## Crystals that contain praseodymium: calculated degree of spin polarisation near the Fermi level and density

Calculated with PBEsol in VASP 6.6.1, the degree of spin polarisation near the Fermi level and density of 12 crystals that contain praseodymium are collected in the table below.

| crystal | structure | degree of spin polarisation (%) | density (g/cm³) |
|---|---|---|---|
| PrInPt4 | F-43m | 72 | 15.9 |
| PrCdAu2 | Heusler | 75 | 12.6 |
| PrTl2Cd | Heusler | 78 | 10.8 |
| PrFeNi4 | P-6m2 | 40 | 9.0 |
| Pr3InN | Pm-3m | 88 | 8.0 |
| Pr2NiO4 | I4/mmm | 95 | 7.7 |
| Pr2CuO4 | I4/mmm | 96 | 7.6 |
| PrNi2B2C | I4/mmm | 72 | 7.5 |
| Pr2TeO2 | P-3m1 | 100 | 7.3 |
| PrAs | rock salt | 97 | 6.9 |
| Pr2MnN2Cl2 | I4/mmm | 82 | 6.3 |
| PrZnPO | R-3m | 100 | 6.2 |

Of all entries, PrInPt4 has the highest density at 15.9 g/cm³, while PrZnPO has the lowest at 6.2 g/cm³. Where degree of spin polarisation near the Fermi level is higher, density is usually lower. Against the tendency, Pr3InN shows a higher degree of spin polarisation near the Fermi level than PrNi2B2C (88 % vs. 72 %), while its density is higher (8.0 g/cm³ vs. 7.5 g/cm³).